This table contains calculated values of work function and density of states near the Fermi level for 10 films that contain vanadium. The calculations used PBE and were carried out in CP2K 2026.2. The geometries are those obtained from an earlier relaxation with PBEsol.

| crystal | crystal structure | film | work function (eV) | DOS within 0.2 eV of the Fermi level (states/eV per atom) |
|---|---|---|---|---|
| VMoGe4(100) | P2_1/m | 6.3 Å | 4.544 | 0.92 |
| Ta2VW3(010) | Cmmm | 4.5 Å | 4.848 | 1.28 |
| TaVH(010) | Cm | 4.8 Å | 3.640 | 1.00 |
| TiVSi2(010) | Cmmm | 4.2 Å | 3.920 | 0.80 |
| TiTaVC3(110) | I4mm | 8.6 Å | 3.902 | 0.35 |
| NbVN2(110) | Cmc2_1 | 11.8 Å | 2.748 | 0.50 |
| Nb3V2N5(010) | Amm2 | 7.1 Å | 3.927 | 0.56 |
| VW3Si6Ge2(100) | C2/m | 11.8 Å | 4.524 | 0.57 |
| Hf2VRh(110) | P4/mmm | 4.5 Å | 3.936 | 1.13 |
| Ta2V(110) | I4/mmm | 4.5 Å | 4.705 | 1.55 |

Density of states near the Fermi level ranges from 0.35 states/eV per atom for TiTaVC3(110) to 1.55 states/eV per atom for Ta2V(110). The data show a tendency for a higher density of states near the Fermi level to go with a larger work function. Compare TaVH(010) (density of states near the Fermi level 1.00 states/eV per atom, work function 3.640 eV) with Nb3V2N5(010) (density of states near the Fermi level 0.56 states/eV per atom, work function 3.927 eV). Here the crystal with the higher density of states near the Fermi level has the smaller work function.